## Minimum direct gap, mean nearest-neighbour distance and layer spacing of sheets that contain antimony

For 6 sheets that contain antimony, minimum direct gap, mean nearest-neighbour distance and layer spacing were computed. The method was r2SCAN+D3(BJ), and the program was VASP 6.6.1. The table shows the results.

```
crystal	form	minimum direct gap (eV)	mean nearest-neighbour distance (Å)	layer spacing (Å)
SbBr3	3 layers	3.0	2.6108	6.4056
InSbS	2 layers	1.8	2.6233	5.6562
BiSbSe3	3 layers	0.5	2.8556	9.7377
Sb4Te4SeS	2 layers	0.5	2.8733	10.0798
GaSb3Te2SeS3	2 layers	0.3	2.6229	9.4205
Sb2Te2Se	3 layers	0.2	2.9500	10.0823
```

Where the layer spacing is larger, the mean nearest-neighbour distance is mostly larger too. Compare SbBr3 and InSbS. For SbBr3, the layer spacing is 6.4056 Å, for InSbS it is 5.6562 Å. So the layer spacing of SbBr3 is larger. But the mean nearest-neighbour distance of SbBr3, 2.6108 Å, is smaller than that of InSbS, 2.6233 Å. The crystals that contain tellurium number 3. Their layer spacing is 9.8609 Å on average, against 7.2665 Å for the others.